## Crystals that contain selenium: calculated elastic constant C33 and volume per atom

Listed below are the elastic constant C33 and volume per atom of 10 crystals that contain selenium, as calculated using rev-vdW-DF2 and the CP2K code.

| crystal | structure | C33 (GPa) | volume per atom (Å³) |
|---|---|---|---|
| Al2SeS | P-6m2 | 37 | 23.487 |
| Ge4Se3S | R3m | 41 | 23.346 |
| TiSe2 | CdI2 type | 42 | 21.758 |
| Sb2Se3 | R-3m | 43 | 27.795 |
| WSeS | P-6m2 | 51 | 19.392 |
| Cd2Bi2Se5 | P-3m1 | 52 | 26.950 |
| TaWSe2S2 | P-6m2 | 54 | 20.134 |
| K3BaSe2Cl | P4/mmm | 56 | 39.605 |
| Cd2SeS | P-4m2 | 62 | 27.745 |
| Zn2SeS | P-4m2 | 88 | 21.686 |

Among the crystals considered, K3BaSe2Cl has the largest volume per atom (39.605 Å³) and WSeS the smallest (19.392 Å³). In the present data, the elastic constant C33 gives no reliable indication of the volume per atom.